Computed density and volume per atom of crystals that contain sulfur

Here are 12 crystals that contain sulfur with their density and volume per atom. None of these numbers were measured. They come from MACE-MPA-0 calculations run in MACE. The mean atomic mass is not a calculated result. It follows directly from each formula.

| crystal | structure | mean atomic mass (u) | density (g/cm³) | volume per atom (Å³) |
|---|---|---|---|---|
| TiP2S6 | Fdd2 | 33.58 | 2.091 | 26.7 |
| MnCoS2 | R-3m | 44.50 | 4.976 | 14.8 |
| MgAg2SiS4 | P1 | 49.55 | 3.696 | 22.3 |
| GaGeSbS4 | I-4m2 | 56.05 | 4.255 | 21.9 |
| Zn4TeS3 | P3m1 | 60.66 | 4.517 | 22.3 |
| Mg2Zn2TeSe2S | Fmm2 | 62.12 | 3.975 | 26.0 |
| Y3BiSeSO4 | Amm2 | 65.07 | 6.119 | 17.7 |
| ZnCd3S4 | P3m1 | 66.36 | 4.455 | 24.7 |
| ZnCd7S8 | Cm | 69.30 | 4.517 | 25.5 |
| CdS | rock salt | 72.23 | 5.749 | 20.9 |
| SnSeS | Cm | 76.58 | 4.908 | 25.9 |
| Bi2SO2 | I4/mmm | 96.40 | 8.951 | 17.9 |

In most cases, the crystal with the higher density has the smaller volume per atom. SnSeS and GaGeSbS4 go against the trend. The density is 4.908 g/cm³ for SnSeS and 4.255 g/cm³ for GaGeSbS4. But the volume per atom is 25.9 Å³ for SnSeS and 21.9 Å³ for GaGeSbS4, so it is larger for SnSeS. Heavier atoms explain the result. At 76.58 u on average, the atoms of SnSeS outweigh those of GaGeSbS4, at 56.05 u. This outweighs the larger volume per atom of SnSeS and makes it the denser crystal. ZnCd7S8 breaks the pattern too when set beside MgAg2SiS4. It has the higher density of the two, 4.517 g/cm³ against 3.696 g/cm³. Its volume per atom of 25.5 Å³ is still larger than the 22.3 Å³ found for MgAg2SiS4. ZnCd7S8 has the larger volume per atom, but it is still denser than MgAg2SiS4. Density is the mean atomic mass over the volume per atom. The mean atomic mass of ZnCd7S8 is 69.30 u, and that of MgAg2SiS4 is 49.55 u. The heavier atoms decide the matter.